This step of the workflow collects the lattice parameter a, formation energy and net spin moment per atom of 10 crystals of space group I-43m, each calculated with PBE using VASP.

| crystal | a (Å) | formation energy (eV/atom) | net moment per atom (μB) |
|---|---|---|---|
| Zn5Ni2Hg6 | 9.71 | 0.07 | 0.0 |
| Mg13Al4Ni12 | 9.55 | −0.11 | 0.0 |
| TiMn4Ru12Re12 | 9.51 | −0.02 | 0.0 |
| HfTi4Fe24 | 8.94 | −0.10 | 1.6 |
| Ba3Ga4Ni4 | 7.77 | −0.32 | 0.0 |
| Sr3Ga4Ni4 | 7.59 | −0.41 | 0.0 |
| Sr3Ga4Co4 | 7.57 | −0.25 | 0.1 |
| Ca3Ga4Ni4 | 7.39 | −0.49 | 0.0 |
| Ca3Ni4As4 | 7.37 | −0.69 | 0.0 |
| Na3Co4Ge4 | 7.22 | −0.15 | 0.0 |

The formation energy ranges from −0.69 eV/atom for Ca3Ni4As4 to 0.07 eV/atom for Zn5Ni2Hg6. Across most of the table, the crystals with a higher formation energy are also the ones with a larger lattice parameter a. Sr3Ga4Ni4 and Na3Co4Ge4 are one counterexample. The formation energy of Na3Co4Ge4 (−0.15 eV/atom) is higher than that of Sr3Ga4Ni4 (−0.41 eV/atom), but the lattice parameter a of Na3Co4Ge4 (7.22 Å) is smaller than that of Sr3Ga4Ni4 (7.59 Å).